Crystals that contain lanthanum and their minimum direct gaps

The minimum direct gaps of 12 crystals that contain lanthanum follow. They were calculated with the unnamed code, using HSE03. The geometries come from an earlier relaxation with PBEsol. The mean atomic mass is not a calculated result. It follows from the formula.

\begin{tabular}{lrrr}
\hline
crystal & structure & mean atomic mass (u) & minimum direct gap (eV) \\
\hline
LaSc2F9 & Cmmm & 33.32 & 8.4 \\
KLaTi2O6 & I-42m & 36.97 & 3.2 \\
LaTaSi2O8 & I-4m2 & 42.00 & 4.6 \\
La2ScAlO6 & P4/mmm & 44.58 & 4.1 \\
SrLaAlO4 & I4mm & 45.36 & 4.6 \\
La2YAlO6 & P4/mmm & 48.97 & 3.0 \\
LaNbO4 & P2\_1 & 49.30 & 4.8 \\
LaNbO4 & P-4m2 & 49.30 & 3.2 \\
La2LuAlO6 & Pm & 57.58 & 4.7 \\
La2LuScO6 & Pm & 59.37 & 4.8 \\
La2LuYO6 & Pm & 63.77 & 5.4 \\
LaLuIn2O6 & R32 & 63.95 & 4.0 \\
\hline
\end{tabular}

- The largest minimum direct gap belongs to LaSc2F9, at 8.4 eV. The smallest minimum direct gap belongs to La2YAlO6, at 3.0 eV.
- Sorting by mean atomic mass gives no clear order in the minimum direct gap.
- Crystals that contain scandium: 3 entries, mean minimum direct gap 5.8 eV. All others: mean minimum direct gap 4.2 eV.